For 7 crystals that contain indium, the Fermi velocity and density of states near the Fermi level were calculated with PBEsol using FLEUR MaX-R8.1, and the values are given below. The values of mean atomic mass were obtained from the formula, not from the calculations.

| crystal | structure | mean Fermi velocity (×10⁵ m/s) | DOS within 0.2 eV of the Fermi level (states/eV per atom) | mean atomic mass (u) |
|---|---|---|---|---|
| ScInNi2 | Heusler | 4.94 | 0.604 | 69.3 |
| InGe | I-4m2 | 10.52 | 0.491 | 93.7 |
| ZnInAs | half-Heusler | 8.45 | 0.323 | 85.0 |
| ZnIn2 | fluorite | 13.39 | 0.361 | 98.3 |
| InAu | R-3m | 12.63 | 0.357 | 155.9 |
| InAgSe2 | R-3m | 4.68 | 0.374 | 95.2 |
| AgInTe2 | P3m1 | 2.87 | 0.174 | 119.5 |

The Fermi velocity ranges from 2.87 ×10⁵ m/s for AgInTe2 to 13.39 ×10⁵ m/s for ZnIn2. Across these crystals, the Fermi velocity gives no clear indication of the mean atomic mass.